We calculated the effective electron mass and band gap of 6 crystals of two elements using LDA as implemented in Quantum ESPRESSO 7.5, and the results are collected in the following table. The geometries were taken from earlier relaxations performed with PBEsol.

\begin{tabular}{lrrr}
\hline
crystal & structure & electron mass (mₑ) & band gap (eV) \\
\hline
BaSe & rock salt & 0.4 & 1.8 \\
CdS & zinc blende & 0.1 & 0.8 \\
Si3N4 & I-43d & 0.6 & 3.9 \\
SrO2 & I4/mmm & 0.6 & 2.7 \\
SnC & zinc blende & 0.1 & 0.8 \\
Y2O3 & P-3m1 & 0.8 & 4.1 \\
\hline
\end{tabular}

In general, a larger band gap goes along with a larger effective electron mass in this set.

The band gaps obtained with LDA are, as a rule, smaller than those found by measurement.